# Degree of spin polarisation near the Fermi level, net spin moment per atom and density for a set of crystals of space group I4/mmm that contain cobalt

For 8 crystals of space group I4/mmm that contain cobalt, the table gives the degree of spin polarisation near the Fermi level, net spin moment per atom and density as obtained from r2SCAN calculations carried out with the unnamed plane-wave code.

```
crystal,degree of spin polarisation (%),net moment per atom (μB),density (g/cm³)
FeCo4Ni4,72,1.4,9.0
Al2CoNi5,69,0.4,7.6
Fe4Co3Ni,67,2.3,8.3
FeCo2,63,2.1,8.6
MnCo5Ni2,51,1.8,8.7
MnCo5Pd2,50,1.8,9.4
MnCo5Pt2,47,1.8,12.2
Fe2CoPt5,20,1.4,16.7
```

If the crystals are compared in pairs, the one with the higher degree of spin polarisation near the Fermi level mostly has the lower density. FeCo4Ni4 and Fe4Co3Ni go against this trend. FeCo4Ni4 has the higher degree of spin polarisation near the Fermi level of the two (72 % against 67 %), yet its density, 9.0 g/cm³, is higher than that of Fe4Co3Ni, 8.3 g/cm³. Of the crystals listed, Fe2CoPt5 has the highest density, 16.7 g/cm³, and Al2CoNi5 the lowest, 7.6 g/cm³.